Maximum gap near the Fermi level, outward shift of the neighbours and maximum shift of a host atom of point defects in crystals that contain phosphorus

The table covers 8 point defects in crystals that contain phosphorus. Their maximum gap near the Fermi level, outward shift of the neighbours and maximum shift of a host atom were not measured but calculated, using PBEsol as implemented in Quantum ESPRESSO 7.5.

| crystal | crystal structure | defect | max. gap near the Fermi level (eV) | mean outward shift of neighbours (Å) | max. shift of a host atom (Å) |
|---|---|---|---|---|---|
| In3AsP2 | P3m1 | In vacancy (next to 1 As and 3 P), cell of 23 atoms | 0.3 | -0.28 | 0.505 |
| Al4SbAs2P | Pm | Al vacancy (next to 3 As and 1 Sb), cell of 31 atoms | 0.4 | -0.32 | 0.814 |
| Al2GaP3 | P3m1 | P-on-Ga antisite, cell of 24 atoms | 0.4 | 0.01 | 0.032 |
| GaP | R-3m | Ga-on-P antisite, +0.75% biaxial strain in the (0001) plane, cell of 28 atoms | 0.4 | 0.08 | 0.089 |
| AlIn3As2P2 | Pm | Al-on-In antisite (site 3 of 3), cell of 32 atoms | 0.5 | -0.14 | 0.141 |
| InP | I-4m2 | P vacancy, +2% biaxial strain in the (001) plane, cell of 31 atoms | 0.7 | -0.23 | 0.259 |
| ScInPN | R3m | P vacancy, cell of 27 atoms | 0.8 | -0.22 | 0.405 |
| BaCdPF | P4/nmm | Cd vacancy, cell of 31 atoms | 1.2 | 0.04 | 0.226 |

The maximum shift of a host atom was largest for the Al vacancy in Al4SbAs2P and smallest for the P-on-Ga antisite in Al2GaP3, with values of 0.814 Å and 0.032 Å. A larger outward shift of the neighbours tended to go with a smaller maximum shift of a host atom in this table.

Not every pair followed it. The Ga-on-P antisite in GaP had a larger outward shift of the neighbours than the P-on-Ga antisite in Al2GaP3 (0.08 Å against 0.01 Å), but a maximum shift of a host atom of 0.089 Å, which was larger than the 0.032 Å of the P-on-Ga antisite in Al2GaP3. Of the crystals in the table, 3 contain arsenic. Their mean maximum shift of a host atom was 0.487 Å, against 0.202 Å for the others.